**Maximum atomic spin moments, calculated for crystals of space group Immm**

Calculated values of maximum atomic spin moments are given for 9 crystals of space group Immm. The calculations used LDA in SIESTA 5.4.2. The geometries used were relaxed with PBE in advance. The mean atomic mass is not a calculated result but follows from the formula.

| crystal | max. spin moment of an atom (μB) | mean atomic mass (u) |
|---|---|---|
| Fe2CoPt | 2.809 | 91 |
| Fe2Ni3 | 2.654 | 58 |
| Ta3CrO8 | 2.582 | 60 |
| Nb3CrO8 | 2.533 | 38 |
| Ta2CrN3 | 2.403 | 76 |
| Nb2CrN3 | 2.362 | 47 |
| V3CrO8 | 2.352 | 28 |
| Ti2CrN3 | 1.975 | 32 |
| Fe2MoB4 | 0.710 | 36 |

The mean atomic mass and the maximum atomic spin moment broadly move together: crystals with a higher mean atomic mass generally have a larger maximum atomic spin moment. Compare Ta2CrN3 with Fe2Ni3: the mean atomic mass is 76 u against 58 u, so higher for Ta2CrN3, while the maximum atomic spin moment of Ta2CrN3 is smaller, 2.403 μB against 2.654 μB.